For 17 crystals that contain ruthenium I calculated the elastic constant C33, elastic constant C12, elastic constant C11 and minimum optical phonon frequency with PET-OMat-S, running the calculations in UPET 0.3.1. The table lists the results.

```
crystal	structure	C33 (GPa)	C12 (GPa)	C11 (GPa)	min. optical phonon at Γ (cm⁻¹)
Ni3RuSn4	R3	163.75	97.33	155	84.96
CrInCuRu	P4mm	166.77	122.52	129	138.17
MnCo2Ni4Ru	P-4m2	222.03	131.96	233	139.26
Al7Cu2Ru5	P4/mmm	268.03	128.04	261	59.15
ScAl2RuO6	R3	269.28	175.80	335	209.00
Ta2NiRuSi2	R-3m	284.76	125.47	202	117.12
LiRu3Si2	P6/mmm	284.99	138.72	164	-113.07
TiRuSi4	R-3m	287.31	108.38	162	139.52
Cu5Ru	R-3m	288.29	110.73	271	-80.40
V2FeRu	P4/mmm	291.78	154.93	326	143.67
Ba2VRuO6	P4/mmm	295.96	111.94	247	101.28
ZrPdRuSi2	I-4m2	316.93	145.05	268	101.37
Ru3Ge2	P-6m2	320.23	218.33	228	-104.71
Sc2Fe3Ru3C2	P-4m2	334.65	86.01	342	115.88
Al3PtRhRu	P4mm	339.85	159.57	286	87.88
Ni2PtRu	R-3m	387.52	164.95	406	66.43
RhRu3	P-6m2	555.52	169.82	509	121.90
```

The minimum optical phonon frequency and the elastic constant C33 do not follow each other in any clear way here. The minimum optical phonon frequency is highest for ScAl2RuO6, at 209.00 cm⁻¹, and lowest for LiRu3Si2, at -113.07 cm⁻¹. Negative values in the frequency column are imaginary frequencies. They show that the structure, as given, is not stable.